The table below lists the surface energy and work function of 14 films with (10-11) faces, all calculated with r2SCAN in VASP.

| crystal | crystal structure | film | surface energy (J/m²) | work function (eV) |
|---|---|---|---|---|
| Y2C(10-11) | R-3m | 15.2 Å | 1.25 | 2.8 |
| TiB2(10-11) | P6/mmm | 12.1 Å | 3.22 | 4.5 |
| B6P(10-11) | R-3m | 9.5 Å | 3.51 | 5.9 |
| Pt3Ru2(10-11) | R-3m | 7.0 Å | 2.39 | 5.2 |
| BaSr4(10-11) | R-3m | 10.9 Å | 0.41 | 2.4 |
| HfB2(10-11) | P6/mmm | 10.6 Å | 3.08 | 4.3 |
| MgB2(10-11) | P6/mmm | 10.6 Å | 1.92 | 3.5 |
| Ru(10-11) | hcp | 6.1 Å | 3.21 | 4.9 |
| Al(10-11) | R-3m | 17.5 Å | 0.76 | 4.2 |
| Pd4Mo(10-11) | R-3m | 9.5 Å | 1.91 | 4.7 |
| B(10-11) | R-3m | 8.0 Å | 2.44 | 4.8 |
| NbB2(10-11) | P6/mmm | 16.6 Å | 1.79 | 4.4 |
| ThCd2(10-11) | P6/mmm | 15.9 Å | 0.94 | 3.7 |
| AlGa8Ni6(10-11) | R-3 | 11.1 Å | 1.75 | 4.6 |

Of all the crystals in the table, B6P(10-11) has the largest work function, 5.9 eV, and BaSr4(10-11) the smallest, 2.4 eV. In most of the table, the surface energy grows with the work function, so that a larger work function tends to come with a higher surface energy. Pt3Ru2(10-11) and TiB2(10-11) go against the tendency. Although the work function of Pt3Ru2(10-11) is larger (5.2 eV versus 4.5 eV), its surface energy is lower than that of TiB2(10-11) (2.39 J/m² versus 3.22 J/m²).